We calculated the minimum direct gap, density and volume per atom of 12 crystals of space group R3m. The method was r2SCAN, and the program was the unnamed code.

| crystal | minimum direct gap (eV) | density (g/cm³) | volume per atom (Å³) |
|---|---|---|---|
| MgO | 4.27 | 2.828 | 11.834 |
| YSc2InN4 | 1.92 | 5.811 | 12.489 |
| BaMgTi2O6 | 3.02 | 4.683 | 12.530 |
| HfC | 1.04 | 10.043 | 15.749 |
| Zn3BeSeS3 | 2.94 | 4.172 | 18.920 |
| TiZnTeC | 0.50 | 5.332 | 19.687 |
| Si4Sn | 0.55 | 3.362 | 22.823 |
| GeSe | 0.66 | 5.301 | 23.744 |
| CaAl4As4Se | 1.64 | 3.530 | 24.773 |
| SiSn | 0.68 | 4.485 | 27.174 |
| Cd2Pb2TeS3 | 1.10 | 5.483 | 32.668 |
| SnTe | 0.39 | 6.225 | 32.851 |

The minimum direct gap of MgO is the largest in this set, at 4.27 eV. At the other end, SnTe has a minimum direct gap of 0.39 eV. In this table, the minimum direct gap mostly falls as the volume per atom rises. A few crystals may depart from this. An example against the trend is Cd2Pb2TeS3. Its volume per atom of 32.668 Å³ exceeds the 19.687 Å³ of TiZnTeC. Its minimum direct gap of 1.10 eV is nonetheless larger than that of TiZnTeC, which is 0.50 eV. 3 crystals in the table contain tin. Their mean minimum direct gap is 0.54 eV. The remaining crystals average 1.90 eV.